## Table of bulk modulus, maximum zone-centre phonon frequency without LO shift and density: crystals of three elements

Calculated with PBEsol in VASP, the bulk modulus, maximum zone-centre phonon frequency without LO shift and density of 8 crystals of three elements are collected in the table below.

```
crystal,structure,bulk modulus (GPa),"max. phonon at Γ, no LO shift (cm⁻¹)",density (g/cm³)
NiCu2Hg,P4/mmm,157,224,12.15
NbAgRu2,Heusler,238,203,11.10
MgNi2Ge,Heusler,144,331,7.17
YNi2P2,I4/mmm,162,406,6.53
Ga2AsP,R3m,77,350,4.77
MgZnSe2,P6_3mc,55,328,4.24
BaSO4,Cmcm,49,1077,3.88
CaSO4,F-43m,48,1081,1.49
```

The highest density in the table belongs to NiCu2Hg, at 12.15 g/cm³, and the lowest to CaSO4, at 1.49 g/cm³. Crystals with a higher bulk modulus mostly have a higher density as well. NbAgRu2 and NiCu2Hg run against this tendency: NbAgRu2 has the higher bulk modulus (238 GPa against 157 GPa), yet its density is lower, 11.10 g/cm³ against 12.15 g/cm³. The 3 crystals that contain nickel have a mean density of 8.62 g/cm³, the others one of 5.10 g/cm³.